The table below collects the minimum optical phonon frequency, shear modulus and elastic constant C44 of 9 crystals that contain iron, all of them calculated with r2SCAN in VASP 6.6.1.

```
crystal      structure  min. optical phonon at Γ (cm⁻¹)  shear modulus (GPa)  C44 (GPa)
CaMgFeH6         F-43m                            163.0                 50.0       41.6
NbFeSb    half-Heusler                            209.2                 88.8       71.7
TaFeSb    half-Heusler                            181.9                 98.1       82.6
FePd3       Cu3Au type                            131.0                 74.5      100.5
ZrFe2Sn        Heusler                            206.1                115.8      116.1
FeCo3       Cu3Au type                            201.0                 68.8      134.4
FeNi3       Cu3Au type                            212.0                104.2      142.3
VAlFe2         Heusler                            256.5                162.9      160.6
TaAlFe2        Heusler                            222.8                161.2      162.6
```

Of the crystals listed, VAlFe2 has the highest minimum optical phonon frequency, 256.5 cm⁻¹, and FePd3 the lowest, at 131.0 cm⁻¹. Comparing the shear modulus with the minimum optical phonon frequency, one finds that the two mostly rise together, a higher shear modulus going with a higher minimum optical phonon frequency in most of the table. A departure from this tendency is seen for TaFeSb and NbFeSb. Of the two, TaFeSb has the higher shear modulus, 98.1 GPa compared with 88.8 GPa, whereas its minimum optical phonon frequency, 181.9 cm⁻¹, is lower than the 209.2 cm⁻¹ of NbFeSb.